Using UPET with PET-OMat-S, we computed the transverse speed of sound, elastic constant C33, Poisson's ratio and volume per atom of 12 crystals that contain arsenic. The table summarizes the results.

| crystal | structure | transverse speed of sound (km/s) | C33 (GPa) | Poisson's ratio | volume per atom (Å³) |
|---|---|---|---|---|---|
| GaIn2Sb2As | I-4m2 | 2.033 | 60.9 | 0.276 | 32.02 |
| In2BSb2As | I-4m2 | 2.093 | 84.5 | 0.302 | 27.60 |
| SrMg2AsP | P3m1 | 3.356 | 87.1 | 0.204 | 24.48 |
| Li2FeCoAs2 | P-4m2 | 2.618 | 95.1 | 0.261 | 14.51 |
| ZnSnAs2 | P3m1 | 2.197 | 98.4 | 0.282 | 26.42 |
| GaIn6As6P | R3m | 2.284 | 101.6 | 0.273 | 28.40 |
| AlIn4As3P2 | R3m | 2.482 | 109.1 | 0.272 | 27.08 |
| GaAlAs2 | R3m | 3.028 | 130.0 | 0.240 | 23.68 |
| Ga5As2P3 | R3m | 3.146 | 145.5 | 0.232 | 22.00 |
| YRhAs | I4_1md | 1.913 | 172.9 | 0.389 | 20.25 |
| B4SbAs2P | P-42m | 4.661 | 239.6 | 0.158 | 14.43 |
| Li2TaAsO6 | R3 | 4.377 | 318.0 | 0.191 | 9.85 |

Across the table, Poisson's ratio and transverse speed of sound mostly move in opposite directions, a higher Poisson's ratio usually meaning a lower transverse speed of sound. Compare In2BSb2As and GaIn2Sb2As: In2BSb2As has the higher Poisson's ratio, 0.302 against 0.276, yet its transverse speed of sound of 2.093 km/s is higher than the 2.033 km/s found for GaIn2Sb2As. The highest Poisson's ratio in the table belongs to YRhAs (0.389), the lowest to B4SbAs2P (0.158).